Density of states near the Fermi level, mean nearest-neighbour distance, lattice parameter c and Fermi velocity of crystals of the WC type

Below are density of states near the Fermi level, mean nearest-neighbour distance, lattice parameter c and Fermi velocity of 10 crystals of the WC type. All values come from WC calculations in Quantum ESPRESSO 7.5.

```
crystal,DOS within 0.2 eV of the Fermi level (states/eV per atom),mean nearest-neighbour distance (Å),c (Å),mean Fermi velocity (×10⁵ m/s)
MoC,0.2,2.185,2.811,5.6
WP,0.4,2.453,3.200,6.8
MoP,0.4,2.447,3.181,6.2
MoSb,0.5,2.717,3.582,5.2
WN,0.5,2.190,2.892,7.1
MoN,0.5,2.171,2.831,6.4
MgHf,0.7,3.011,5.425,3.7
PtMo,0.8,2.761,4.490,5.7
LuHf,1.2,3.196,5.149,2.8
HfV,1.3,2.831,4.421,2.3
```

The largest lattice parameter c is found for MgHf and the smallest lattice parameter c for MoC, at 5.425 Å and 2.811 Å. The mean nearest-neighbour distance and the lattice parameter c largely follow each other: a larger mean nearest-neighbour distance usually comes with a larger lattice parameter c. Against this tendency, MoC has a larger mean nearest-neighbour distance than MoN (2.185 Å against 2.171 Å) and still a smaller lattice parameter c (2.811 Å against 2.831 Å). Separating the 3 crystals that contain hafnium gives a mean lattice parameter c of 4.998 Å for them and 3.284 Å for the rest.